Each of the 15 point defects in crystals that contain silver in the table was calculated with PBEsol in GPAW 26.7.0, and the columns give the resulting distance to the site's neighbours and density of states near the Fermi level.

```
crystal    crystal structure                      defect  mean distance to neighbours (Å)  DOS within 0.4 eV of the Fermi level (states/eV per atom)
Zr2Ag                 I4/mmm                      20% In                           3.0612                                                       0.89
Lu2TlAg              Heusler                      25% Au                           3.0864                                                       0.70
Cu2AgPt                 Pmm2                      25% Mn                           2.6891                                                       0.40
Al4Ag                  P-6m2  Sn-doped, cell of 40 atoms                           2.9317                                                       0.38
LiAg3                 I4/mmm                    16.7% Ni                           2.7603                                                       0.37
Al9CuAg2              P4/mmm  Zn-doped, cell of 48 atoms                           2.8247                                                       0.37
Al3Ag                   Cmmm  Cu-doped, cell of 32 atoms                           2.7891                                                       0.36
InAg2Sn               P4/mmm                      25% Al                           2.9676                                                       0.35
Cd3Ag3Sn2               Pmm2                      25% Ga                           3.0149                                                       0.32
MgAg                    R-3m                      25% Zn                           2.9021                                                       0.32
Li5AlAgSn                R3m  Pb-doped, cell of 32 atoms                           3.0977                                                       0.31
In2Ag9Sn               P-3m1                      25% Hg                           2.9327                                                       0.29
AgAu2                   Immm                      25% Ga                           2.8749                                                       0.29
CuAg5Sn2              P2_1/m                      25% Bi                           3.0076                                                       0.26
Ag2F               CdI2 type  Bi-doped, cell of 27 atoms                           2.5160                                                       0.17
```

The largest distance to the site's neighbours in the table belongs to Pb-doped Li5AlAgSn (3.0977 Å), the smallest to Bi-doped Ag2F (2.5160 Å). The density of states near the Fermi level does not follow the distance to the site's neighbours in any clear way here.